In the table that follows, 7 crystals of space group P2_1/m are listed together with their maximum zone-centre phonon frequencies without LO shift, as calculated with PET-OMAD-S+D3(BJ) in UPET 0.3.1. The mean atomic mass given in the table is not a result of the calculations but follows directly from the formula.

```
crystal,"max. phonon at Γ, no LO shift (cm⁻¹)",mean atomic mass (u)
V2O5,1077.53,26
Si2GeN4,1015.14,26
Ag2CO3,1491.34,46
GeSn2N4,843.23,52
Hf2GeN4,889.99,69
ScSbTe2Se,254.64,100
SbAsTe2Se,190.64,106
```

Of all entries, the maximum zone-centre phonon frequency without LO shift of Ag2CO3 is the highest, with 1491.34 cm⁻¹. The maximum zone-centre phonon frequency without LO shift of SbAsTe2Se is the lowest, with 190.64 cm⁻¹. Crystals with a higher maximum zone-centre phonon frequency without LO shift tend to have a lower mean atomic mass. An exception is provided by Ag2CO3 and Si2GeN4. The maximum zone-centre phonon frequency without LO shift is higher for Ag2CO3, at 1491.34 cm⁻¹ compared with 1015.14 cm⁻¹, yet the mean atomic mass of Ag2CO3 is higher, at 46 u compared with 26 u.